Calculated band gap, surface energy relative to the bulk and H2 and electron affinity for films with (001) faces that contain germanium

Below are calculated band gap, surface energy relative to the bulk and H2 and electron affinity for 6 films with (001) faces that contain germanium. Method: PBEsol, program: GPAW.

```json
[
  {"crystal": "GeSn(001)", "crystal structure": "Pmma", "film": "6.2 Å, H-capped", "band gap (eV)": 0.7, "surface energy against bulk and H2 (J/m²)": 0.76, "electron affinity (eV)": 4.25},
  {"crystal": "Ge3Sn(001)", "crystal structure": "C2/m", "film": "7.2 Å, H-capped", "band gap (eV)": 1.0, "surface energy against bulk and H2 (J/m²)": 0.62, "electron affinity (eV)": 3.86},
  {"crystal": "SiGeSn(001)", "crystal structure": "C2/m", "film": "10.6 Å, H-capped", "band gap (eV)": 0.8, "surface energy against bulk and H2 (J/m²)": 0.57, "electron affinity (eV)": 3.85},
  {"crystal": "Ge(001)", "crystal structure": "diamond", "film": "14.4 Å, H-capped", "band gap (eV)": 0.8, "surface energy against bulk and H2 (J/m²)": 0.61, "electron affinity (eV)": 3.75},
  {"crystal": "SiGe2(001)", "crystal structure": "C2/c", "film": "12.9 Å, H-capped", "band gap (eV)": 0.8, "surface energy against bulk and H2 (J/m²)": 0.25, "electron affinity (eV)": 3.72},
  {"crystal": "SiGe(001)", "crystal structure": "C2/c", "film": "5.6 Å, H-capped", "band gap (eV)": 2.1, "surface energy against bulk and H2 (J/m²)": 0.43, "electron affinity (eV)": 3.21}
]
```

The highest surface energy relative to the bulk and H2 belongs to GeSn(001) (0.76 J/m²), the lowest to SiGe2(001) (0.25 J/m²). There is a rough trend. A larger electron affinity usually comes with a higher surface energy relative to the bulk and H2. SiGeSn(001) and Ge(001) go against this. SiGeSn(001) has the larger electron affinity of the two (3.85 eV against 3.75 eV), yet its surface energy relative to the bulk and H2 is lower: 0.57 J/m² against 0.61 J/m².